Table of band gaps for crystals that contain aluminium

I calculated the band gaps of 9 crystals that contain aluminium with PW91, using VASP, and collected the results in the table below. The structures used here had already been relaxed with PBEsol. Unlike the other columns, the mean atomic mass needs no calculation beyond the formula.

```
crystal              band gap (eV)  mean atomic mass (u)
Hf2Ti2AlN3 (P-3m1)           0.000                 65.21
AlCuRu2 (Pmn2_1)             0.000                 73.17
AlIn4Sb2P3 (Cm)              0.000                 82.27
Nb4Al6Ag3Si3 (Pmm2)          0.000                 58.84
Al4C3 (R-3m)                 1.353                 20.57
AlGaInP3 (P1)                1.461                 50.74
GaAlP2 (R3m)                 1.590                 39.66
AlInO3 (R3c)                 2.541                 37.96
AlGaO3 (R32)                 4.098                 28.94
```

I split the table into the 3 crystals that contain gallium and the others. The mean band gap is 2.383 eV for the first group and 0.649 eV for the second. On the whole, a higher mean atomic mass goes with a smaller band gap in this table. Against this tendency, the band gap of GaAlP2 (1.590 eV) is larger than that of Al4C3 (1.353 eV), although GaAlP2 has a higher mean atomic mass (39.66 u against 20.57 u).